The calculations used PBE as implemented in CP2K. They were carried out for 17 crystals of three elements. The table gives the resulting density of states near the Fermi level and formation energy. The mean atomic mass depends only on the formula. It is not an output of the calculations.

| crystal | structure | DOS within 0.2 eV of the Fermi level (states/eV per atom) | formation energy (eV/atom) | mean atomic mass (u) |
|---|---|---|---|---|
| NiIrSi2 | Pmc2_1 | 0.343 | -0.568 | 76.8 |
| Al4AgPd | P4/mmm | 0.326 | -0.135 | 53.7 |
| Al2Cu2Pt | C2/m | 0.296 | -0.498 | 75.2 |
| Hf2CrN3 | I4/mmm | 0.310 | -1.486 | 75.2 |
| FeNiSi4 | R-3m | 0.431 | -0.301 | 37.8 |
| GaFe3N | Pm-3m | 0.565 | -0.171 | 50.3 |
| Si5GeC2 | R3m | 0.175 | 0.360 | 29.6 |
| TiMoC | I-4m2 | 0.598 | -0.427 | 51.9 |
| NiPd3Ge4 | Pm | 0.315 | -0.353 | 83.6 |
| Ga3Au3Sb2 | Pmm2 | 0.394 | -0.052 | 130.4 |
| Ga2Pd3Sn2 | Cm | 0.429 | -0.404 | 99.4 |
| Ta4VC5 | I4/mmm | 0.418 | -0.646 | 83.5 |
| VAlB4 | Pmmm | 0.323 | -0.360 | 20.2 |
| Cu5PdSn2 | Pmm2 | 0.311 | -0.051 | 82.7 |
| Ti3AlNi4 | Im-3m | 1.196 | -0.422 | 50.7 |
| AgAuSn2 | P-6m2 | 0.387 | -0.050 | 135.6 |
| Zr3Zn4W3 | Amm2 | 0.988 | 0.158 | 108.7 |

Si5GeC2 has the highest formation energy of the table, 0.360 eV/atom. Hf2CrN3 has the lowest, -1.486 eV/atom. In this table, the formation energy does not follow the mean atomic mass in any clear way.